## Table of transverse speed of sound and volume per atom for crystals with the Heusler structure

This table collects the transverse speed of sound and volume per atom of 11 crystals with the Heusler structure. The values come from r2SCAN calculations carried out in VASP 6.6.1.

| crystal | transverse speed of sound (km/s) | volume per atom (Å³) |
|---|---|---|
| Ni2AgGe | 1.004 | 12.9 |
| Cs2BrCl | 1.501 | 38.1 |
| MgNi2Sn | 2.687 | 14.3 |
| ZrGaCo2 | 3.093 | 13.7 |
| HfRu2Sn | 3.115 | 16.4 |
| MnRu2Sn | 3.138 | 14.9 |
| AlRu2Mo | 3.149 | 14.1 |
| TiCo2Sn | 3.281 | 13.9 |
| V2FeW | 3.322 | 13.0 |
| TiRu2Sn | 3.467 | 15.3 |
| NbAlFe2 | 4.356 | 12.7 |

The volume per atom ranges from 12.7 Å³ for NbAlFe2 to 38.1 Å³ for Cs2BrCl. Sorting by transverse speed of sound gives no consistent order in volume per atom.